For 6 crystals of space group I-42d, I computed the mean nearest-neighbour distance, elastic constant C11 and isotopically pure lattice thermal conductivity at 300 K with the unnamed plane-wave code at the PBEsol level, and the results are collected in the following table.

| crystal | mean nearest-neighbour distance (Å) | C11 (GPa) | lattice thermal conductivity at 300 K, single isotopes (W/(m K)) |
|---|---|---|---|
| AlGaBi2 | 2.74 | 62.19 | 13.75 |
| InCuTe2 | 2.62 | 68.48 | 8.64 |
| GaAgSe2 | 2.47 | 79.20 | 1.28 |
| CdPbP2 | 2.57 | 77.30 | 15.35 |
| ZnGeAs2 | 2.44 | 104.67 | 17.96 |
| In2AsP | 2.57 | 86.14 | 34.23 |

As a tendency, the elastic constant C11 and the mean nearest-neighbour distance run in opposite directions: the crystals whose elastic constant C11 is higher mostly have a mean nearest-neighbour distance that is smaller. In2AsP does not fit this tendency: its elastic constant C11 is higher than that of GaAgSe2 (86.14 GPa against 79.20 GPa), yet its mean nearest-neighbour distance is larger (2.57 Å against 2.47 Å). AlGaBi2 has the largest mean nearest-neighbour distance in the table, at 2.74 Å, while ZnGeAs2 has the smallest, at 2.44 Å.